## Computed volume per atom and maximum atomic spin moment for crystals of space group P4_2/mnm

This table lists 9 crystals of space group P4_2/mnm with their volume per atom and maximum atomic spin moment. All values were calculated with PBE+U in VASP 6.6.1.

| crystal | volume per atom (Å³) | max. spin moment of an atom (μB) |
|---|---|---|
| V2ReO6 | 11.06 | 1.93 |
| Rb6Co2O5 | 22.98 | 2.52 |
| Cs2Rb4Co2O5 | 23.74 | 2.52 |
| Ta2CrO6 | 12.09 | 3.69 |
| Fe2CuF6 | 12.39 | 3.81 |
| Li2FeCuO3 | 10.72 | 4.03 |
| Rb4K2Mn2O5 | 23.74 | 4.40 |
| Eu2NbC2 | 19.77 | 6.78 |
| GdCr4Ga2 | 16.13 | 6.97 |

In this table, volume per atom and maximum atomic spin moment show no clear relation. The largest maximum atomic spin moment in the table belongs to GdCr4Ga2, at 6.97 μB, and the smallest to V2ReO6, at 1.93 μB. A mean maximum atomic spin moment of 3.18 μB is found for the 6 crystals that contain oxygen, and one of 5.85 μB for all others. Not all of the crystals here are known to be makeable, and calculations like these cannot show it. Some exist only on paper.